**Crystals of four elements: elastic constant C33, Debye temperature, formation energy and elastic constant C13**

All of the numbers in the following table come from calculations with MACE-MPA-0, run in MACE. They give the elastic constant C33, Debye temperature, formation energy and elastic constant C13 of 8 crystals of four elements.

| crystal | C33 (GPa) | elastic Debye temperature (K) | formation energy (eV/atom) | C13 (GPa) |
|---|---|---|---|---|
| ZnBeSi2As4 (I-42m) | 111.0 | 354.95 | -0.19 | 60.1 |
| BaNi2AsP (I4mm) | 89.5 | 280.30 | -0.73 | 56.8 |
| Ti2TaSiC2 (P3m1) | 322.1 | 618.28 | -0.80 | 126.3 |
| TiNbMo2N4 (P3m1) | 743.7 | 728.25 | -0.83 | 219.5 |
| Al4CoPtRh2 (P4/mmm) | 229.9 | 405.44 | -0.92 | 177.3 |
| SrCdSn2O6 (R3) | 155.6 | 369.65 | -1.98 | 66.0 |
| BaTiAl2O6 (R-3) | 164.2 | 455.97 | -3.12 | 38.8 |
| Ba2ScTaO6 (P4/mmm) | 242.5 | 494.08 | -3.27 | 81.5 |

If we sort the table by Debye temperature, TiNbMo2N4 comes out on top with 728.25 K, and BaNi2AsP sits at the bottom with 280.30 K. There is a clear trend between the elastic constant C33 and the Debye temperature. On the whole, the crystals with a higher elastic constant C33 also show a higher Debye temperature.

The comparison of Al4CoPtRh2 with BaTiAl2O6 goes against the trend. Although Al4CoPtRh2 has the higher elastic constant C33 of the two, 229.9 GPa rather than 164.2 GPa, its Debye temperature is lower: 405.44 K against 455.97 K. Among the crystals listed, 3 contain titanium. Their Debye temperature averages 600.83 K, compared with 380.88 K for the others.